Calculated values of electron affinity and surface energy for 7 films with (11-20) faces follow. Method: r2SCAN. Program: unnamed code.

```json
[
  {"crystal": "Mg2ZnCdO4(11-20)", "crystal structure": "P3m1", "film": "6.7 Å", "electron affinity (eV)": 3.747, "surface energy (J/m²)": 1.2},
  {"crystal": "Ga2In2AsN3(11-20)", "crystal structure": "R3m", "film": "3.5 Å", "electron affinity (eV)": 3.692, "surface energy (J/m²)": 0.7},
  {"crystal": "Ga4InP5(11-20)", "crystal structure": "R3m", "film": "3.9 Å", "electron affinity (eV)": 3.631, "surface energy (J/m²)": 0.6},
  {"crystal": "AlInSbAs(11-20)", "crystal structure": "P3m1", "film": "4.3 Å", "electron affinity (eV)": 3.610, "surface energy (J/m²)": 0.5},
  {"crystal": "Zn3HgS4(11-20)", "crystal structure": "P3m1", "film": "3.9 Å", "electron affinity (eV)": 3.566, "surface energy (J/m²)": 0.3},
  {"crystal": "In4AsP3(11-20)", "crystal structure": "R3m", "film": "4.2 Å", "electron affinity (eV)": 3.505, "surface energy (J/m²)": 0.5},
  {"crystal": "AmRbO2F2(11-20)", "crystal structure": "R-3m", "film": "4.2 Å", "electron affinity (eV)": 3.234, "surface energy (J/m²)": 0.3}
]
```

A larger electron affinity tends to go with a higher surface energy. The tendency fails for Zn3HgS4(11-20) compared with In4AsP3(11-20): electron affinity 3.566 eV against 3.505 eV, yet surface energy 0.3 J/m² against 0.5 J/m², so its surface energy is lower despite its larger electron affinity.